Crystals of three elements compared by transverse speed of sound, mean nearest-neighbour distance, bulk modulus and shear modulus

The table lists the transverse speed of sound, mean nearest-neighbour distance, bulk modulus and shear modulus of 9 crystals of three elements, calculated with PBE+D4 in VASP 6.6.1.

```json
[
  {"crystal": "Ba4TeSe3 (Pm-3m)", "transverse speed of sound (km/s)": 2.0, "mean nearest-neighbour distance (Å)": 3.3504, "bulk modulus (GPa)": 36.1, "shear modulus (GPa)": 20.7},
  {"crystal": "InAlSb2 (P-4m2)", "transverse speed of sound (km/s)": 2.2, "mean nearest-neighbour distance (Å)": 2.7138, "bulk modulus (GPa)": 48.6, "shear modulus (GPa)": 24.3},
  {"crystal": "GaAlSb2 (P-4m2)", "transverse speed of sound (km/s)": 2.5, "mean nearest-neighbour distance (Å)": 2.6555, "bulk modulus (GPa)": 53.8, "shear modulus (GPa)": 30.0},
  {"crystal": "AlIn3P4 (P-43m)", "transverse speed of sound (km/s)": 2.8, "mean nearest-neighbour distance (Å)": 2.4414, "bulk modulus (GPa)": 71.0, "shear modulus (GPa)": 34.3},
  {"crystal": "GaInP2 (P-4m2)", "transverse speed of sound (km/s)": 3.0, "mean nearest-neighbour distance (Å)": 2.4181, "bulk modulus (GPa)": 74.4, "shear modulus (GPa)": 40.0},
  {"crystal": "Al5AuS8 (F-43m)", "transverse speed of sound (km/s)": 3.0, "mean nearest-neighbour distance (Å)": 2.3353, "bulk modulus (GPa)": 95.9, "shear modulus (GPa)": 35.8},
  {"crystal": "AlInP2 (P-4m2)", "transverse speed of sound (km/s)": 3.2, "mean nearest-neighbour distance (Å)": 2.4154, "bulk modulus (GPa)": 77.2, "shear modulus (GPa)": 38.4},
  {"crystal": "Al3InP4 (P-43m)", "transverse speed of sound (km/s)": 3.7, "mean nearest-neighbour distance (Å)": 2.3882, "bulk modulus (GPa)": 83.0, "shear modulus (GPa)": 42.3},
  {"crystal": "Li2MgO2 (P-3m1)", "transverse speed of sound (km/s)": 5.6, "mean nearest-neighbour distance (Å)": 1.9635, "bulk modulus (GPa)": 110.7, "shear modulus (GPa)": 85.5}
]
```

The highest transverse speed of sound in the table is that of Li2MgO2, 5.6 km/s, and the lowest is that of Ba4TeSe3, 2.0 km/s. The shear modulus and the transverse speed of sound tend to increase together: crystals with a higher shear modulus mostly have a higher transverse speed of sound. This does not hold for GaInP2 and AlInP2: GaInP2 has the higher shear modulus of the two, 40.0 GPa compared with 38.4 GPa, while its transverse speed of sound of 3.0 km/s is lower than the 3.2 km/s of AlInP2.